**Crystals that contain zinc: calculated mean nearest-neighbour distance and density**

For 10 crystals that contain zinc, the mean nearest-neighbour distance and density were calculated with PBE, using SIESTA, and are summarised in the table. Mean atomic masses are given for reference and were obtained from the formulae, not from the calculations. PBE usually gives volumes slightly larger than measured, and hence densities slightly too low. Some of the crystals considered exist only on paper. Calculations of this kind do not settle whether all of them can be made.

| crystal | structure | mean nearest-neighbour distance (Å) | density (g/cm³) | mean atomic mass (u) |
|---|---|---|---|---|
| MgZnCdO3 | P3m1 | 2.05 | 4.97 | 41.7 |
| Mg5ZnO6 | P2/m | 2.13 | 3.97 | 23.6 |
| Zn4SeS3 | R3m | 2.38 | 4.24 | 54.6 |
| ZnCu4HgSi2Se8 | C2 | 2.42 | 5.39 | 75.5 |
| Cu2ZnSnSe4 | I-4 | 2.48 | 5.36 | 78.4 |
| ZnHg4S5 | I-4m2 | 2.51 | 6.87 | 102.8 |
| ZnNi | P4/mmm | 2.51 | 8.53 | 62.0 |
| ZnCu2 | I4/mmm | 2.53 | 8.49 | 64.2 |
| ZnPd | R-3m | 2.64 | 9.65 | 85.9 |
| TiZn3 | Cu3Au type | 2.75 | 6.90 | 61.0 |

For TiZn3, a mean nearest-neighbour distance of 2.75 Å is obtained, the largest in the table. The smallest, 2.05 Å, is obtained for MgZnCdO3. A general tendency is seen: as the mean nearest-neighbour distance becomes larger, the density mostly becomes higher too. An exception is seen for TiZn3 and ZnNi: TiZn3 has the larger mean nearest-neighbour distance of the two (2.75 Å against 2.51 Å), yet its density is lower (6.90 g/cm³ against 8.53 g/cm³).